Films that contain tin: ionisation energy, electron affinity and minimum direct gap

This table gives calculated values of ionisation energy, electron affinity and minimum direct gap for 11 films that contain tin. The calculations were done with PBE0@PBE in GPAW. Note for beginners: the structures were not relaxed with the same method. That step was done beforehand with PBE.

| crystal | crystal structure | film | ionisation energy (eV) | electron affinity (eV) | minimum direct gap (eV) |
|---|---|---|---|---|---|
| HfSnO4(001) | P2_1/c | 8.1 Å | 8.26 | 3.62 | 4.634 |
| SnSiO4(010) | Cmmm | 6.5 Å | 9.26 | 5.35 | 3.950 |
| GeSnO4(010) | P2_1/c | 7.5 Å | 9.21 | 6.00 | 3.263 |
| GeSnN2(010) | Ima2 | 3.9 Å | 5.84 | 3.23 | 2.882 |
| SnS2(001) | Fd-3m | 5.3 Å | 7.05 | 4.21 | 2.845 |
| SnPbSe2(100) | P4/nmm | 4.3 Å | 5.52 | 2.99 | 2.661 |
| Tl2CdSnTe4(100) | I-42m | 4.3 Å | 5.91 | 4.03 | 2.250 |
| SnPbTeSe(11-20) | R3m | 8.9 Å | 5.25 | 3.35 | 1.963 |
| Cs2SnI6(111) | Fm-3m | 13.9 Å | 6.81 | 4.87 | 1.933 |
| SiSnC2(11-20) | P3m1 | 8.4 Å | 5.68 | 4.00 | 1.678 |
| Ge2SnN4(010) | P2_1/m | 4.8 Å | 7.06 | 5.68 | 1.409 |

The highest ionisation energy in this table is that of SnSiO4(010), 9.26 eV, while the lowest is that of SnPbTeSe(11-20), 5.25 eV. Broadly speaking, where the electron affinity is larger, the ionisation energy is higher as well. Compared with HfSnO4(001), Cs2SnI6(111) has the larger electron affinity (4.87 eV against 3.62 eV), yet its ionisation energy of 6.81 eV is lower than the 8.26 eV of HfSnO4(001). The mean ionisation energy is 8.91 eV for the 3 crystals that contain oxygen, and 6.14 eV for those that do not.